Data brief: Young's modulus, elastic constant C12 and elastic constant C11 of crystals that contain indium

This brief covers 12 crystals that contain indium. For each, it gives Young's modulus, elastic constant C12 and elastic constant C11. The values come from LDA calculations run in VASP.

```
crystal,Young's modulus (GPa),C12 (GPa),C11 (GPa)
InPS4 (I-4),36.61,10,44
InP (zinc blende),87.80,57,100
In3As2P (I-4m2),76.64,31,109
Al3In3As5P (P3m1),88.00,46,121
NaInF4 (R-3m),87.10,76,142
Al2InP3 (I-4m2),107.32,38,149
LiIn2Ir (Heusler),118.64,116,152
In4PN3 (P-43m),116.90,100,154
TiInCu2 (Heusler),147.33,134,181
InPt3 (Cu3Au type),214.57,209,319
YSc2InN4 (P4/mmm),322.87,93,382
TiInN2 (P4/mmm),290.75,144,439
```

TiInN2 has the highest elastic constant C11 in the table: 439 GPa. InPS4 has the lowest: 44 GPa. The Young's modulus and the elastic constant C11 tend to rise together. Crystals with a higher Young's modulus mostly have a higher elastic constant C11. InP and In3As2P form an exception. InP has a higher Young's modulus (87.80 GPa against 76.64 GPa). Its elastic constant C11 is lower all the same (100 GPa against 109 GPa). Of the crystals listed, 3 contain nitrogen. On average, their elastic constant C11 is 325 GPa. For the others it is 146 GPa.